## Crystals of space group P-4m2: volume per atom and density

The table lists the volume per atom and density of 10 crystals of space group P-4m2, calculated with SevenNet-0 in SevenNet. The mean atomic mass in the table is not a result of the calculations but follows directly from the chemical formula.

```
crystal	volume per atom (Å³)	density (g/cm³)	mean atomic mass (u)
Ti3SiO8	22.8	1.82	24.97
Ca6As2Br3Cl3	28.9	3.02	52.60
MgZnSe2	25.3	4.06	61.91
CdSnP2	26.3	4.62	73.27
GaAlN2	11.2	4.64	31.18
SiSn3	31.7	5.03	96.05
SiGeSnPb	30.7	5.78	106.66
Nb4Pd3P8	15.6	6.68	62.58
Zr2HfGeO8	11.3	6.88	46.80
Zr3HfO8	11.6	6.91	48.35
```

As a rule, the crystals with the higher mean atomic mass are also those whose volume per atom is larger. The trend does not hold everywhere. Compared with Ca6As2Br3Cl3, Nb4Pd3P8 has a higher mean atomic mass (62.58 u against 52.60 u), but its volume per atom is smaller (15.6 Å³ against 28.9 Å³). On average, the volume per atom is 29.6 Å³ for the 3 crystals that contain tin and 18.1 Å³ for the rest. The largest volume per atom in the table belongs to SiSn3 (31.7 Å³), the smallest to GaAlN2 (11.2 Å³).